This table lists the bulk modulus and Debye temperature of 11 crystals of space group C2, calculated with PBE in GPAW. The mean atomic mass is taken from the formula rather than from the calculations.

```
crystal      bulk modulus (GPa)  mean atomic mass (u)  elastic Debye temperature (K)
In2CdTe2Se2               23.51                107.88                         161.19
Ta3NbP4                  201.89                 94.96                         462.46
TeSe5                     12.38                 87.08                         138.19
Si2Te3S                   15.49                 78.50                         171.27
TaNb3P4                  193.51                 72.95                         509.90
Ge2Se3S                   16.32                 69.04                         179.73
Si2Se3S                   20.81                 54.19                         234.22
Si2TeS3                   21.52                 46.66                         254.86
Ge2SnO6                   29.46                 40.00                         260.83
Si2SeS3                   23.35                 38.55                         291.90
Si2CO6                    81.09                 18.24                         706.02
```

The highest Debye temperature in the table belongs to Si2CO6, at 706.02 K, and the lowest Debye temperature belongs to TeSe5, at 138.19 K. Crystals with a higher Debye temperature tend to have a higher bulk modulus as well. Not every pair fits. The Debye temperature of Si2Se3S is higher than that of In2CdTe2Se2 (234.22 K against 161.19 K), and still the bulk modulus of Si2Se3S is lower (20.81 GPa against 23.51 GPa). A further case is Si2CO6 compared with Ta3NbP4. With 706.02 K against 462.46 K, the Debye temperature of Si2CO6 is higher, yet its bulk modulus is lower: 81.09 GPa for Si2CO6 and 201.89 GPa for Ta3NbP4. For the 4 crystals that contain tellurium, the mean Debye temperature comes to 181.38 K. The remaining crystals average 377.87 K.